Distance to the site's neighbours, change in volume per atom and maximum atomic spin moment of point defects in crystals that contain oxygen

The table below lists the distance to the site's neighbours, change in volume per atom and maximum atomic spin moment of 12 point defects in crystals that contain oxygen. All values were calculated with rVV10 in the unnamed code.

```json
[
  {"crystal": "MnFeH4O4", "crystal structure": "P2/m", "defect": "Cu-doped, cell of 40 atoms", "mean distance to neighbours (Å)": 2.2338, "change in volume (%)": -0.9, "max. spin moment of an atom (μB)": 4.2},
  {"crystal": "CoH2O2", "crystal structure": "C2/m", "defect": "Fe-doped, cell of 50 atoms", "mean distance to neighbours (Å)": 2.1332, "change in volume (%)": 0.3, "max. spin moment of an atom (μB)": 3.5},
  {"crystal": "VClO", "crystal structure": "Pmmn", "defect": "12.5% Se, +1.5% biaxial strain in the (001) plane", "mean distance to neighbours (Å)": 2.3642, "change in volume (%)": 0.7, "max. spin moment of an atom (μB)": 1.5},
  {"crystal": "MoO3", "crystal structure": "Pnma", "defect": "25% Fe", "mean distance to neighbours (Å)": 1.7641, "change in volume (%)": -2.8, "max. spin moment of an atom (μB)": 1.2},
  {"crystal": "CuSiO3", "crystal structure": "Pmma", "defect": "12.5% Sn", "mean distance to neighbours (Å)": 1.9837, "change in volume (%)": 1.8, "max. spin moment of an atom (μB)": 0.7},
  {"crystal": "NiO2", "crystal structure": "CdI2 type", "defect": "Co-doped, cell of 54 atoms", "mean distance to neighbours (Å)": 1.8893, "change in volume (%)": -0.1, "max. spin moment of an atom (μB)": 0.7},
  {"crystal": "CrO3", "crystal structure": "Ama2", "defect": "N-doped, cell of 32 atoms", "mean distance to neighbours (Å)": 1.7822, "change in volume (%)": 0.8, "max. spin moment of an atom (μB)": 0.5},
  {"crystal": "PdN2O6", "crystal structure": "P2_1/c", "defect": "Si-doped, cell of 36 atoms", "mean distance to neighbours (Å)": 1.5842, "change in volume (%)": 2.8, "max. spin moment of an atom (μB)": 0.4},
  {"crystal": "PbO", "crystal structure": "Pbcm", "defect": "Ag-doped, cell of 32 atoms", "mean distance to neighbours (Å)": 2.2630, "change in volume (%)": -0.9, "max. spin moment of an atom (μB)": 0.3},
  {"crystal": "HgO", "crystal structure": "Pnma", "defect": "P-doped, cell of 32 atoms", "mean distance to neighbours (Å)": 2.3798, "change in volume (%)": 2.8, "max. spin moment of an atom (μB)": 0.3},
  {"crystal": "WMo3O12", "crystal structure": "Pm", "defect": "2.08% P", "mean distance to neighbours (Å)": 2.2238, "change in volume (%)": 3.9, "max. spin moment of an atom (μB)": 0.3},
  {"crystal": "ZrHfO4", "crystal structure": "P-4m2", "defect": "25% Y", "mean distance to neighbours (Å)": 2.3083, "change in volume (%)": 2.2, "max. spin moment of an atom (μB)": 0.1}
]
```

The distance to the site's neighbours ranges from 1.5842 Å for Si-doped PdN2O6 to 2.3798 Å for P-doped HgO. No clear trend connects the distance to the site's neighbours with the maximum atomic spin moment here. The distance to the site's neighbours hardly separates Cu-doped MnFeH4O4 (2.2338 Å) from Ag-doped PbO (2.2630 Å). The maximum atomic spin moment does, with 4.2 μB against 0.3 μB.